For 12 crystals of space group Pmc2_1, the table gives the density and mean nearest-neighbour distance. The values come from calculations with PBE, carried out in CP2K 2026.2. No calculation enters the mean atomic mass. It is derived from the formula of each crystal.

```json
[
  {"crystal": "TaNbP2", "mean atomic mass (u)": 84, "density (g/cm³)": 8.72, "mean nearest-neighbour distance (Å)": 2.541},
  {"crystal": "TiNi2MoSi2", "mean atomic mass (u)": 53, "density (g/cm³)": 6.76, "mean nearest-neighbour distance (Å)": 2.383},
  {"crystal": "NiPtGe2", "mean atomic mass (u)": 100, "density (g/cm³)": 10.72, "mean nearest-neighbour distance (Å)": 2.434},
  {"crystal": "Ga2PN", "mean atomic mass (u)": 46, "density (g/cm³)": 4.79, "mean nearest-neighbour distance (Å)": 2.097},
  {"crystal": "TiCo2MoSi2", "mean atomic mass (u)": 53, "density (g/cm³)": 6.91, "mean nearest-neighbour distance (Å)": 2.366},
  {"crystal": "B2PN", "mean atomic mass (u)": 17, "density (g/cm³)": 3.17, "mean nearest-neighbour distance (Å)": 1.701},
  {"crystal": "GaInN2", "mean atomic mass (u)": 53, "density (g/cm³)": 6.32, "mean nearest-neighbour distance (Å)": 2.031},
  {"crystal": "CoPtGe2", "mean atomic mass (u)": 100, "density (g/cm³)": 10.94, "mean nearest-neighbour distance (Å)": 2.410},
  {"crystal": "HfNiGe2", "mean atomic mass (u)": 96, "density (g/cm³)": 9.47, "mean nearest-neighbour distance (Å)": 2.518},
  {"crystal": "PdPtSi2", "mean atomic mass (u)": 89, "density (g/cm³)": 9.72, "mean nearest-neighbour distance (Å)": 2.450},
  {"crystal": "ZrPdSi2", "mean atomic mass (u)": 63, "density (g/cm³)": 6.35, "mean nearest-neighbour distance (Å)": 2.586},
  {"crystal": "Al2PN", "mean atomic mass (u)": 25, "density (g/cm³)": 2.74, "mean nearest-neighbour distance (Å)": 2.038}
]
```

Where the mean atomic mass is higher, the mean nearest-neighbour distance is usually larger too. Compare CoPtGe2 with ZrPdSi2. The mean atomic mass is 100 u for CoPtGe2 and 63 u for ZrPdSi2. The mean nearest-neighbour distance, however, is 2.410 Å for CoPtGe2 and 2.586 Å for ZrPdSi2, so it is smaller for CoPtGe2. Among these crystals, ZrPdSi2 reaches the largest mean nearest-neighbour distance. The crystal with the smallest mean nearest-neighbour distance is B2PN. The mean nearest-neighbour distance climbs steadily in the series B2PN 1.701 Å, Al2PN 2.038 Å, Ga2PN 2.097 Å, in which one element descends its group.